The table below lists the maximum atomic spin moment and density of states near the Fermi level of 9 crystals that contain iron, as calculated with PBE in PySCF. The crystal structures used here had previously been relaxed with PBEsol.

```
crystal    structure  max. spin moment of an atom (μB)  DOS within 0.2 eV of the Fermi level (states/eV per atom)
FeGe     zinc blende                             2.305                                                        1.6
Fe2Pd          P-6m2                             2.916                                                        1.1
FeGe        P6_3/mmc                             2.175                                                        0.9
LaLuFe4        F-43m                             2.227                                                        0.9
TaFe2W       Heusler                             1.535                                                        0.8
FeGe           P2_13                             1.192                                                        0.8
Fe3PdN         Pm-3m                             2.633                                                        0.8
TiTaFe2      Heusler                             0.797                                                        0.7
TbLuFe4        F-43m                             7.982                                                        0.6
```

For these crystals, knowing the density of states near the Fermi level tells us little about the maximum atomic spin moment. The maximum atomic spin moment ranges from 0.797 μB for TiTaFe2 to 7.982 μB for TbLuFe4.